Comparison of density and mean nearest-neighbour distance across crystals of space group Pm

The values of density and mean nearest-neighbour distance shown here for 9 crystals of space group Pm come from PBEsol calculations carried out in the unnamed code. The mean atomic mass is not a calculated result. It follows directly from the chemical formula.

```
crystal      density (g/cm³)  mean atomic mass (u)  mean nearest-neighbour distance (Å)
ScAl2GaN4               4.03                 28.08                                1.918
YScAl2In2N6             6.18                 41.79                                2.179
CrAg6GeS8               5.05                 64.27                                2.276
Ga7BAs8                 5.36                 68.64                                2.326
CoNi2RuGe4              8.80                 70.99                                2.353
SiGe2Sn                 4.91                 73.01                                2.455
CuAg4PdSn2             10.25                104.86                                2.807
Ti5Ir6Mo               14.03                124.05                                2.605
ScZrAg3Hg3             11.47                132.69                                2.905
```

Ti5Ir6Mo has the highest density in the table, at 14.03 g/cm³, while ScAl2GaN4 has the lowest density, at 4.03 g/cm³. Crystals with a higher mean atomic mass mostly show a higher density as well, with some exceptions. This does not hold for SiGe2Sn and YScAl2In2N6. The mean atomic mass of SiGe2Sn is higher (73.01 u against 41.79 u), but its density of 4.91 g/cm³ is lower than the 6.18 g/cm³ of YScAl2In2N6. Density is mean atomic mass over volume per atom, so the larger volume per atom of SiGe2Sn (24.7 Å³, compared with 11.2 Å³ for YScAl2In2N6) outweighs its heavier atoms and makes it the less dense crystal.